Overview of Fermi velocity and density of states near the Fermi level in crystals that contain sulfur

For 15 crystals that contain sulfur, we calculated the Fermi velocity and density of states near the Fermi level with LDA in FLEUR, and the results are collected below. Before these calculations, all structures had been relaxed using PBE. The mean atomic mass is not a calculated result. It follows directly from the chemical formula.

```
crystal  structure  mean atomic mass (u)  mean Fermi velocity (×10⁵ m/s)  DOS within 0.2 eV of the Fermi level (states/eV per atom)
GaCuS2        P3m1                 49.35                           2.309                                                       0.16
Cd2SeS      P4/mmm                 83.96                           3.656                                                       0.16
CdSnSeS     P4/mmm                 85.54                           7.348                                                       0.19
MnCuS2        R-3m                 45.65                           4.190                                                       0.45
Ga2TeS        R-3m                 74.78                           8.034                                                       0.46
In2TeS        R-3m                 97.32                           6.845                                                       0.52
Hg2TeS        R-3m                140.21                           5.840                                                       0.54
MnS      rock salt                 43.50                           5.235                                                       0.66
NaVS2          R3m                 34.51                           0.833                                                       1.09
NaVS2         R-3m                 34.51                           0.814                                                       1.10
NaVS2        P-3m1                 34.51                           0.851                                                       1.11
LiDyS2        R-3m                 58.39                           0.175                                                       3.62
DyAgS2        R-3m                 83.62                           0.192                                                       3.63
NaDyS2        R-3m                 62.40                           0.178                                                       3.65
KDyS2         R-3m                 66.43                           0.176                                                       3.69
```

The density of states near the Fermi level and the Fermi velocity run roughly against each other in this table, in that a higher density of states near the Fermi level usually comes with a lower Fermi velocity. This does not hold for In2TeS and GaCuS2. The density of states near the Fermi level of In2TeS is higher (0.52 states/eV per atom against 0.16 states/eV per atom), but its Fermi velocity of 6.845 ×10⁵ m/s is higher than the 2.309 ×10⁵ m/s of GaCuS2. Another counter-example: although Ga2TeS has a higher density of states near the Fermi level than Cd2SeS (0.46 states/eV per atom and 0.16 states/eV per atom respectively), its Fermi velocity is higher, at 8.034 ×10⁵ m/s compared with 3.656 ×10⁵ m/s.